The values in the table are computed ones: the defect formation energy, outward shift of the neighbours and maximum shift of a host atom of 8 point defects in crystals that contain sulfur, from PET-MAD-S 1.6+D3(BJ) runs in UPET 0.3.1.

```
crystal	crystal structure	defect	defect formation energy (eV)	mean outward shift of neighbours (Å)	max. shift of a host atom (Å)
Mo2Se3S	P3m1	Mo vacancy (next to 6 Se), cell of 23 atoms	5.06	-0.046	0.061
Mo4Te3SeS4	Pm	Se-on-Te antisite (site 3 of 3), cell of 24 atoms	-0.68	-0.064	0.072
Zr2SeS3	P3m1	Se-on-S antisite (site 3 of 3), cell of 54 atoms	0.50	0.031	0.032
Ga2SeS	P3m1	S-on-Se antisite (site 1 of 2), cell of 32 atoms	-0.35	-0.029	0.029
SiSnSe2S2	C2	S vacancy, +3% biaxial strain in the (001) plane, cell of 29 atoms	2.08	-0.214	0.624
W3MoSe7S	P3m1	S-on-Se antisite (site 7 of 7), cell of 36 atoms	-0.49	-0.051	0.055
Mo4Se3S5	Pm	Se-on-S antisite (site 1 of 5), cell of 24 atoms	0.46	0.033	0.036
WMo3Se5S3	P3m1	S-on-Se antisite (site 5 of 5), cell of 36 atoms	-0.51	-0.044	0.046
```

Sorted from the largest maximum shift of a host atom to the smallest maximum shift of a host atom, the list starts with the S vacancy in SiSnSe2S2 at 0.624 Å and ends with the S-on-Se antisite in Ga2SeS at 0.029 Å. The outward shift of the neighbours and the maximum shift of a host atom broadly run against each other here. Where the outward shift of the neighbours is larger, the maximum shift of a host atom is mostly smaller. Compare the Se-on-S antisite in Mo4Se3S5 with the S-on-Se antisite in Ga2SeS. Although the Se-on-S antisite in Mo4Se3S5 has a larger outward shift of the neighbours (0.033 Å versus −0.029 Å), its maximum shift of a host atom is larger (0.036 Å versus 0.029 Å).